## Work function and mean nearest-neighbour distance for a set of films with (101) faces

The work function and mean nearest-neighbour distance in this table were calculated for 14 films with (101) faces with PBEsol. The calculations were run in GPAW.

| crystal | crystal structure | film | work function (eV) | mean nearest-neighbour distance (Å) |
|---|---|---|---|---|
| LaCo2P2(101) | I4/mmm | 3.5 Å | 4.5 | 2.2948 |
| W2B(101) | I4/mcm | 9.0 Å | 4.4 | 2.3144 |
| FeGe2(101) | I4/mcm | 5.6 Å | 4.5 | 2.4202 |
| SrNi2As2(101) | I4/mmm | 11.4 Å | 4.5 | 2.4516 |
| Ta2Si(101) | I4/mcm | 5.8 Å | 4.0 | 2.5582 |
| AlCu(101) | P4/mmm | 10.7 Å | 4.5 | 2.5644 |
| Zr2Ni(101) | I4/mcm | 6.0 Å | 3.6 | 2.5855 |
| BaRu2As2(101) | I4/mmm | 7.8 Å | 4.2 | 2.5906 |
| MnSn2(101) | I4/mcm | 6.2 Å | 4.3 | 2.6550 |
| BaMn2Sb2(101) | I4/mmm | 8.4 Å | 3.2 | 2.6680 |
| Zr2Si(101) | I4/mcm | 4.1 Å | 3.5 | 2.6826 |
| BaZn2BiAs(101) | – | 8 Å, Bi at the surface | 3.7 | 2.6826 |
| In(101) | I4/mmm | 16.2 Å | 3.9 | 3.2642 |
| CsK(101) | P4/mmm | 11.7 Å | 2.2 | 4.7728 |

The mean nearest-neighbour distance ranges from 2.2948 Å for LaCo2P2(101) to 4.7728 Å for CsK(101). The mean nearest-neighbour distance and the work function tend to move in opposite directions: a larger mean nearest-neighbour distance usually comes with a smaller work function. In(101) goes against this trend. Its mean nearest-neighbour distance is larger than that of BaMn2Sb2(101), 3.2642 Å against 2.6680 Å. Yet its work function is larger, 3.9 eV against 3.2 eV. A further case of this kind is AlCu(101) compared with W2B(101). Although AlCu(101) has the larger mean nearest-neighbour distance of the two, at 2.5644 Å against 2.3144 Å, its work function is larger, at 4.5 eV against 4.4 eV. A similar mean nearest-neighbour distance does not mean a similar work function here: MnSn2(101) and BaMn2Sb2(101) have mean nearest-neighbour distances of 2.6550 Å and 2.6680 Å, but work functions of 4.3 eV and 3.2 eV.